We use UPET to calculate, with PET-OMat-S, the Young's modulus and mean nearest-neighbour distance of 15 crystals that contain barium. The table collects the results. The formula gives the mean atomic mass directly, independent of the calculations.

| crystal | structure | Young's modulus (GPa) | mean atomic mass (u) | mean nearest-neighbour distance (Å) |
|---|---|---|---|---|
| Ba2Sr2TeSe3 | P4mm | 53 | 101.80 | 3.23 |
| BaYSiH | P-6m2 | 50 | 63.83 | 2.63 |
| BaZn2Ga2 | P4/nmm | 63 | 81.51 | 2.83 |
| BaPbS2 | P2_1/c | 38 | 102.16 | 2.88 |
| BaSrIn4Sb4 | P-3m1 | 47 | 117.13 | 3.01 |
| Ba2TaRuO6 | Fm-3m | 205 | 65.27 | 2.20 |
| Ba2TiNbO6 | P4/mmm | 239 | 51.14 | 2.20 |
| BaCd2As2 | P-3m1 | 62 | 102.40 | 2.90 |
| BaGa4Ag3 | P4/mmm | 39 | 92.48 | 2.82 |
| BaHfSb2 | I4/mmm | 48 | 139.84 | 3.16 |
| BaZrAl6 | P4/mmm | 96 | 48.81 | 2.98 |
| BaCaMn2O6 | P4/mmm | 171 | 38.33 | 2.11 |
| Ba2ZrTiO6 | Amm2 | 192 | 50.97 | 2.14 |
| BaCu2S2 | I4/mmm | 83 | 65.71 | 2.58 |
| Ba2NbAlSe6 | P4/mmm | 71 | 86.84 | 2.74 |

On the whole, the crystals with the higher Young's modulus have the lower mean atomic mass. Compare Ba2NbAlSe6 and BaYSiH. The Young's modulus of Ba2NbAlSe6 is higher, 71 GPa against 50 GPa, but its mean atomic mass is higher: 86.84 u against 63.83 u.

The mean Young's modulus comes to 202 GPa for the 4 crystals that contain oxygen, against 59 GPa for the rest. The Young's modulus ranges from 38 GPa for BaPbS2 to 239 GPa for Ba2TiNbO6.